### Crystals that contain phosphorus: mean nearest-neighbour distance and density

Using MACE with MACE-MPA-0, we calculated the mean nearest-neighbour distance and density for 9 crystals that contain phosphorus. The table shows what came out. Unlike the other columns, the mean atomic mass is not calculated here but taken from the formula.

```
crystal      structure  mean nearest-neighbour distance (Å)  density (g/cm³)  mean atomic mass (u)
Mn2AsPO8          Amm2                                1.679              3.9                  28.6
Al6SbAs2P3          C2                                2.425              3.2                  43.9
AlGa2InP2N2         Pm                                2.086              4.6                  46.4
Al4Ga3As3P4        R3m                                2.399              3.6                  47.6
Al4Sb2AsP         Ama2                                2.463              3.7                  57.2
Ta3Nb4P7          C2/m                                2.471              8.5                  80.8
In3As2P           C222                                2.623              5.1                  87.5
In4Sb3P             Cm                                2.718              5.3                 106.9
BiP            WC type                                2.953              7.9                 120.0
```

The largest mean nearest-neighbour distance belongs to BiP (2.953 Å). The smallest mean nearest-neighbour distance belongs to Mn2AsPO8 (1.679 Å). Crystals with a higher mean atomic mass mostly have a larger mean nearest-neighbour distance as well. AlGa2InP2N2 and Al6SbAs2P3 go against this. Although AlGa2InP2N2 has the higher mean atomic mass of the two, 46.4 u against 43.9 u, its mean nearest-neighbour distance is smaller, 2.086 Å against 2.425 Å.